## Poisson's ratio, volume per atom and Debye temperature of crystals that contain iridium

This table covers 16 crystals that contain iridium. It gives their Poisson's ratio, volume per atom and Debye temperature, calculated with PET-OMat-S. The program was UPET 0.3.1.

\begin{tabular}{lrrr}
\hline
crystal & Poisson's ratio & volume per atom (Å³) & elastic Debye temperature (K) \\
\hline
Ir3Te5Se (Cm) & 0.29 & 23.9 & 236.10 \\
TaIrSn (half-Heusler) & 0.34 & 20.1 & 276.68 \\
Pt3IrSi2Ge2 (Pm) & 0.33 & 15.8 & 300.52 \\
PdIr3Ge4 (Pm) & 0.32 & 16.2 & 305.28 \\
AgIrW2 (Pmm2) & 0.32 & 15.7 & 321.44 \\
NiCu3Pt2Ir3 (P31m) & 0.32 & 13.7 & 331.91 \\
Cu2Ir (CdI2 type) & 0.32 & 13.0 & 350.13 \\
Al4NiPtIr2 (Pm) & 0.31 & 13.9 & 362.18 \\
Al4CuIr (P4/mmm) & 0.32 & 17.0 & 367.08 \\
AlCoNiIr (Pmmm) & 0.34 & 12.4 & 370.64 \\
AlFeNiIr (Pmmm) & 0.32 & 12.8 & 379.66 \\
FeNi2Ir (P-3m1) & 0.32 & 12.3 & 387.47 \\
TiAlCoIr (Pmmm) & 0.31 & 13.7 & 396.06 \\
CoNiCuIr (Pmm2) & 0.28 & 12.0 & 397.51 \\
CoIr2Ru3 (P-3m1) & 0.24 & 13.7 & 474.52 \\
NbVIr2O8 (Cmm2) & 0.32 & 11.2 & 505.09 \\
\hline
\end{tabular}

There is a negative tendency. Where the Debye temperature is higher, the volume per atom is mostly smaller. Compare CoIr2Ru3 and AlCoNiIr. The Debye temperature of CoIr2Ru3 is higher: 474.52 K against 370.64 K. But its volume per atom is larger: 13.7 Å³ against 12.4 Å³. The tendency also fails for Al4CuIr compared with AgIrW2. Al4CuIr has the higher Debye temperature (367.08 K against 321.44 K). Its volume per atom is nevertheless larger (17.0 Å³ against 15.7 Å³). The volume per atom ranges from 11.2 Å³ for NbVIr2O8 to 23.9 Å³ for Ir3Te5Se. Of the crystals listed, 6 contain nickel. Mean volume per atom: 12.8 Å³. Mean for the remainder: 16.0 Å³.